Table of ionisation energy, surface energy and minimum direct gap for films that contain nitrogen

We calculated the ionisation energy, surface energy and minimum direct gap of 9 films that contain nitrogen with r2SCAN in the unnamed code. The results are collected in the table below.

```
crystal          crystal structure   film  ionisation energy (eV)  surface energy (J/m²)  minimum direct gap (eV)
Y2ScGaN4(11-20)                R3m  4.9 Å                    3.45                   2.02                    1.180
Y3AlN4(11-20)                 R-3m  6.7 Å                    3.05                   1.79                    1.340
ScN(110)               zinc blende  5.1 Å                    3.57                   1.75                    1.839
ScAlGaN3(11-20)               P3m1  9.7 Å                    4.67                   1.66                    2.308
Hf2CN4(11-20)                P-3m1  8.8 Å                    5.10                   1.51                    2.418
Li4HN(110)                  I4_1/a  5.1 Å                    3.36                   0.88                    1.963
Al2PN(11-20)                  P3m1  7.0 Å                    5.48                   0.44                    1.969
AlBN2(11-20)                  P3m1  5.7 Å                    5.41                   0.20                    3.004
AlGaAsN(11-20)                P3m1  7.2 Å                    5.22                   0.13                    0.868
```

Crystals with a higher surface energy mostly have a lower ionisation energy. This is a tendency, not a strict rule. ScN(110) and Li4HN(110) do not follow this tendency. ScN(110) has the higher surface energy (1.75 J/m² against 0.88 J/m²), but its ionisation energy is higher (3.57 eV against 3.36 eV).